**Mean nearest-neighbour distance and formation energy computed for crystals of space group P-6m2**

What follows is a table of mean nearest-neighbour distance and formation energy for 13 crystals of space group P-6m2, computed with LDA in GPAW.

| crystal | mean nearest-neighbour distance (Å) | formation energy (eV/atom) |
|---|---|---|
| BaLiAs | 2.84 | −0.9840 |
| Cu3BiAs2P | 2.37 | 0.6315 |
| Sc2BrNF2 | 2.20 | −2.8373 |
| HfCrN2 | 2.09 | −1.1511 |
| GaBSbN | 2.00 | 0.5539 |
| ScNbSe4 | 2.62 | −0.9538 |
| MgCdSe2 | 2.59 | −0.8198 |
| WMoO4 | 2.01 | −2.3083 |
| WSnSe2S2 | 2.58 | −0.3943 |
| MoSnS4 | 2.48 | −0.5645 |
| TaWS4 | 2.41 | −1.1287 |
| ZrHfC2 | 2.30 | −0.8172 |
| Os7Re | 2.65 | −0.0480 |

BaLiAs has the largest mean nearest-neighbour distance in the table, at 2.84 Å. The smallest mean nearest-neighbour distance belongs to GaBSbN, at 2.00 Å. I could not find any clear connection between the mean nearest-neighbour distance and the formation energy in these crystals. GaBSbN and WMoO4 have nearly the same mean nearest-neighbour distance (2.00 Å and 2.01 Å), but their formation energy differs clearly: 0.5539 eV/atom against −2.3083 eV/atom.